Calculations with r2SCAN (shifted to the HSE06 gap) in VASP gave the refractive indices at 589 nm of 9 crystals that contain hafnium, which the table reports. The calculations do not determine the mean atomic mass, which the formula gives.

\begin{tabular}{lrrr}
\hline
crystal & structure & refractive index at 589 nm & mean atomic mass (u) \\
\hline
BaHfN2O8 & P-3m1 & 1.751 & 39 \\
BaHfP2O8 & P-3m1 & 1.658 & 42 \\
Zr3HfO8 & I-42m & 2.176 & 48 \\
BaHfAs2O8 & P-3m1 & 1.720 & 49 \\
BaHfSb2O8 & P-3m1 & 1.787 & 57 \\
Ba2HfTiO6 & P4/mmm & 2.204 & 60 \\
Ba2ZrHfO6 & P4/mmm & 2.046 & 64 \\
HfSnPb2O6 & P4/mmm & 2.376 & 81 \\
HfPbO3 & cubic perovskite & 2.436 & 87 \\
\hline
\end{tabular}

The mean atomic mass and the refractive index at 589 nm tend to rise together: where the mean atomic mass is higher, the refractive index at 589 nm is mostly higher as well. Compared with Zr3HfO8, BaHfSb2O8 has a higher mean atomic mass (57 u against 48 u) but a refractive index at 589 nm that is lower (1.787 against 2.176). This pair runs against the tendency.